## The band gaps of crystals that contain sulfur

We calculated the band gaps for 7 crystals that contain sulfur with PBEsol+D3(BJ)+SOC in GPAW 26.7.0. The results are given in the table. Before these calculations, the crystal structures had been relaxed with PBEsol. Unlike the other columns, the mean atomic mass was not calculated but taken from the chemical formula.

```
crystal            mean atomic mass (u)  band gap (eV)
Cd3TeSeS (P3m1)                   95.98          0.000
CdZnS2 (P-4m2)                    60.48          1.337
ZnIn2S4 (I-4)                     60.47          1.490
Zn2SeS (P3m1)                     60.45          1.273
Mg2Zn2Se3S (P3m1)                 56.04          1.658
Zn4SeS3 (P3m1)                    54.58          1.433
MgZnSeS (R3m)                     50.18          1.750
```

As a rule, though not without exceptions, the crystals with the higher mean atomic mass were those with the smaller band gap. One exception was CdZnS2. Its mean atomic mass of 60.48 u was higher than the 60.45 u of Zn2SeS, but its band gap of 1.337 eV was larger than the 1.273 eV of Zn2SeS.

With PBEsol+D3(BJ)+SOC, calculated band gaps tend to come out smaller than the measured values. It should be kept in mind that calculations like these do not show whether all of these crystals can be made. Some exist only on paper.